Table of longitudinal speed of sound, elastic constant C44 and volume per atom for crystals of four elements

We ran r2SCAN calculations in the unnamed code on 7 crystals of four elements, and the table shows the resulting longitudinal speed of sound, elastic constant C44 and volume per atom.

```
crystal,structure,longitudinal speed of sound (km/s),C44 (GPa),volume per atom (Å³)
MgGaInO4,R3m,6.8,75.1,11.607
MnCoIrGe,F-43m,5.2,112.2,12.992
TaNbMoP3,P3m1,6.8,188.9,15.383
ZnAlSeN,R3m,6.2,42.3,15.567
Be2CdHgS4,P3m1,4.7,25.1,19.677
In3BAs2P2,R3m,4.7,30.4,23.503
MgZn5Te5S,P3m1,3.9,17.4,27.846
```

As a rule of thumb for this table, a higher longitudinal speed of sound goes along with a smaller volume per atom, though not in every case. TaNbMoP3 and MnCoIrGe break the pattern: TaNbMoP3 has the higher longitudinal speed of sound of the two (6.8 km/s versus 5.2 km/s), and still its volume per atom (15.383 Å³) is larger than that of MnCoIrGe (12.992 Å³). The largest volume per atom in the table belongs to MgZn5Te5S (27.846 Å³), and the smallest to MgGaInO4 (11.607 Å³).